We calculate the formation energy and mean nearest-neighbour distance of 8 crystals of space group Cmmm with PBE in Quantum ESPRESSO and collect the values in the table below. The formula alone fixes the mean atomic mass, so it is not a calculated result.

| crystal | formation energy (eV/atom) | mean nearest-neighbour distance (Å) | mean atomic mass (u) |
|---|---|---|---|
| Mg3PbF8 | -3.0431 | 2.16 | 36.01 |
| Ta5MoC6 | -0.5393 | 2.21 | 89.40 |
| Ta5WC6 | -0.5205 | 2.22 | 96.72 |
| Mn2AlP2 | -0.0287 | 2.41 | 39.76 |
| Cr3MoO8 | -1.9457 | 1.93 | 31.66 |
| NbIrW2O8 | -1.7780 | 1.99 | 65.07 |
| MgZnCl4 | -1.4578 | 2.46 | 38.58 |
| BiSbN2Cl2 | 0.2728 | 2.36 | 71.61 |

Crystals with a higher formation energy mostly have a higher mean atomic mass as well. Compare Mn2AlP2 with Ta5MoC6: Mn2AlP2 has the higher formation energy (-0.0287 eV/atom versus -0.5393 eV/atom) but the lower mean atomic mass (39.76 u versus 89.40 u). BiSbN2Cl2 and Ta5WC6 also break the tendency: BiSbN2Cl2 has the higher formation energy (0.2728 eV/atom against -0.5205 eV/atom), yet its mean atomic mass is lower than that of Ta5WC6 (71.61 u against 96.72 u). Of all entries, BiSbN2Cl2 reaches the highest formation energy (0.2728 eV/atom), while Mg3PbF8 stays at the lowest (-3.0431 eV/atom).